Results for crystals that contain germanium: net spin moment per atom and formation energy

So far I have finished 6 crystals that contain germanium. The table shows their net spin moment per atom and formation energy, all calculated with PBE in SIESTA.

```
crystal             net moment per atom (μB)  formation energy (eV/atom)
FeCo3Si3Ge (R3)                        0.131                      -0.405
YMn6Ge4Sn2 (P-6m2)                     0.963                      -0.182
HfVGe2O8 (C222)                        0.083                      -2.114
MnGeSe3 (R3c)                          0.002                      -0.270
MnGe3Te4 (Cmmm)                        0.624                      -0.090
Fe3Mo3GeSn (Pm)                        0.845                       0.154
```

- On the whole, a larger net spin moment per atom is mostly found in the crystals whose formation energy is higher.
- The trend fails for MnGeSe3 and FeCo3Si3Ge. MnGeSe3 leads in formation energy, -0.270 eV/atom to -0.405 eV/atom, and yet its net spin moment per atom of 0.002 μB is smaller than the 0.131 μB of FeCo3Si3Ge.
- Fe3Mo3GeSn comes out with the highest formation energy in the table, 0.154 eV/atom, while the lowest formation energy, -2.114 eV/atom, belongs to HfVGe2O8.